We calculated the mean nearest-neighbour distance, density and formation energy of 7 crystals of space group C222 with PBEsol. The calculations were run in VASP 6.6.1, and the results are collected in the table below. The mean atomic mass needs no calculation of this kind, since it is fixed by the formula of each crystal.

| crystal | mean nearest-neighbour distance (Å) | mean atomic mass (u) | density (g/cm³) | formation energy (eV/atom) |
|---|---|---|---|---|
| TiAl8Cu3 | 2.55 | 37.9 | 4.1 | -0.07 |
| Zr2HfNbS8 | 2.47 | 59.2 | 4.6 | -1.31 |
| Sn9Pb3O16 | 2.14 | 69.5 | 6.6 | -1.26 |
| Hf3NbO8 | 2.04 | 63.0 | 7.7 | -3.33 |
| AuPtSn8 | 2.80 | 134.2 | 9.2 | -0.23 |
| Li2Ta3NbIn2N8 | 2.15 | 62.0 | 9.7 | -0.72 |
| Ta3Si2Ge4 | 2.60 | 98.8 | 10.7 | -0.39 |

The mean nearest-neighbour distance ranges from 2.04 Å for Hf3NbO8 to 2.80 Å for AuPtSn8. As a rule, crystals with a larger mean nearest-neighbour distance also have a higher formation energy, though the tendency is not strict. Zr2HfNbS8 and Sn9Pb3O16 show an exception. The mean nearest-neighbour distance is larger for Zr2HfNbS8 (2.47 Å, against 2.14 Å for Sn9Pb3O16), yet the formation energy of Zr2HfNbS8 is lower: -1.31 eV/atom against -1.26 eV/atom.